**Results for crystals of space group Pm-3m: net spin moments per atom**

We computed the net spin moments per atom of 7 crystals of space group Pm-3m at the PBEsol level in SIESTA, and the table gathers the values. Structural relaxation was carried out separately, with PBE, ahead of these calculations. The mean atomic mass is not produced by the calculations but is fixed by the formula.

```
crystal	net moment per atom (μB)	mean atomic mass (u)
MnPd2Sb	1.09	97.38
ZnFe3C	0.83	48.99
CoNi3Cu8	0.13	61.95
TiIn3N4	0.11	56.04
MnInNi2	1.04	71.79
Fe3HgC	1.31	76.03
Mn3AlC	0.79	40.76
```

On the whole, the mean atomic mass rises with the net spin moment per atom. The trend does not hold for ZnFe3C and CoNi3Cu8. Although the net spin moment per atom of ZnFe3C is larger (0.83 μB versus 0.13 μB), its mean atomic mass (48.99 u) is lower than that of CoNi3Cu8 (61.95 u). Fe3HgC has the largest net spin moment per atom in the table, at 1.31 μB, and TiIn3N4 has the smallest net spin moment per atom, at 0.11 μB.